### Lattice parameter b, density and volume per atom of crystals of space group Pm that contain germanium

For each of 15 crystals of space group Pm that contain germanium, the table shows the lattice parameter b, density and volume per atom. These are calculated values (PW91, SIESTA 5.4.2).

| crystal | b (Å) | density (g/cm³) | volume per atom (Å³) |
|---|---|---|---|
| PdPtIr2Si2Ge2 | 3.638 | 11.700 | 15.74 |
| NiPt3Si3Ge | 3.597 | 10.916 | 15.23 |
| Pd2PtIrSi2Ge2 | 3.594 | 10.434 | 15.95 |
| Ni2Pt2Si3Ge | 3.529 | 9.596 | 14.37 |
| Ni2Pd2SiGe3 | 3.516 | 7.995 | 14.96 |
| NiRu3Si3Ge | 3.026 | 7.763 | 13.87 |
| Mo2SiGe3 | 3.463 | 7.644 | 15.85 |
| NiPd3Si3Ge | 3.412 | 7.433 | 14.94 |
| Ni2Ru2Si3Ge | 3.061 | 7.304 | 13.54 |
| Ni2Pd2Si3Ge | 3.427 | 7.111 | 14.22 |
| Ni4Si3Ge | 3.397 | 6.394 | 12.71 |
| ZrTiSiGe | 3.796 | 5.806 | 17.15 |
| ZrSi3GeSnN8 | 3.128 | 4.421 | 12.85 |
| Zr2Si3GeN8 | 3.138 | 4.163 | 12.86 |
| Si2GeC | 3.515 | 3.652 | 16.01 |

On the whole, the lattice parameter b and the volume per atom rise together, though not in every case. NiPt3Si3Ge and Si2GeC run the other way. The lattice parameter b of NiPt3Si3Ge, at 3.597 Å, is larger than the 3.515 Å of Si2GeC, yet the volume per atom of NiPt3Si3Ge is smaller, at 15.23 Å³ against 16.01 Å³.

Likewise, Ni4Si3Ge has a larger lattice parameter b than NiRu3Si3Ge, at 3.397 Å against 3.026 Å, and still a smaller volume per atom, at 12.71 Å³ against 13.87 Å³. The 4 crystals that contain platinum have a mean lattice parameter b of 3.590 Å, the rest one of 3.353 Å. ZrTiSiGe has the largest lattice parameter b in the table, at 3.796 Å. NiRu3Si3Ge has the smallest lattice parameter b, at 3.026 Å.

Whether every one of these crystals can actually be made is beyond what these calculations show. Some exist only on paper.